# Table of ionisation energy and band gap for films that contain zinc

I calculated ionisation energy and band gap for 16 films that contain zinc with HSE06, using VASP 6.6.1. The results are collected in the table below. The crystal structures were relaxed beforehand with PBEsol.

\begin{tabular}{lrrrr}
\hline
crystal & crystal structure & film & ionisation energy (eV) & band gap (eV) \\
\hline
ZnHgTeSe(11-20) & P3m1 & 8.6 Å & 5.936 & 1.92 \\
Mg4ZnO5(100) & – & 9 Å, Mg at the surface & 5.249 & 1.21 \\
MgZn2CdS4(11-20) & P3m1 & 9.8 Å & 6.851 & 3.57 \\
ZnGeN2(010) & Pna2\_1 & 16.0 Å & 6.848 & 2.95 \\
ZnCd2SeS2(100) & Imm2 & 8.1 Å & 6.556 & 2.83 \\
La2Zn2SbPO2(100) & – & 8 Å, P at the surface & 3.089 & 1.41 \\
Zn3Hg3Te2Se4(100) & – & 11 Å, Te at the surface & 5.300 & 1.25 \\
MgZnO2(100) & Pmmn & 7.5 Å & 5.702 & 2.12 \\
ZnS(110) & zinc blende & 5.7 Å & 6.671 & 3.39 \\
Zn2TeSe(11-20) & P3m1 & 4.1 Å & 6.346 & 3.66 \\
Mg5ZnO6(010) & Cmmm & 6.3 Å & 5.542 & 3.81 \\
ZnCdHgSe3(11-20) & P3m1 & 6.3 Å & 6.098 & 2.17 \\
Zn2TeS(11-20) & P3m1 & 8.1 Å & 5.993 & 2.97 \\
ZnTe(10-10) & – & 7 Å, Te at the surface & 5.687 & 2.67 \\
Na3Li2Zn5Sb5(100) & – & 11 Å, Li at the surface & 4.490 & 0.77 \\
ZnHg2Te2S(010) & Imm2 & 8.8 Å & 5.291 & 1.28 \\
\hline
\end{tabular}

The largest band gap in the table belongs to Mg5ZnO6(010) (3.81 eV), the smallest to Na3Li2Zn5Sb5(100) (0.77 eV). On the whole, a higher ionisation energy goes with a larger band gap in this table. ZnCd2SeS2(100) and Mg5ZnO6(010) are an exception. ZnCd2SeS2(100) has the higher ionisation energy (6.556 eV against 5.542 eV). Yet its band gap is smaller, at 2.83 eV against 3.81 eV.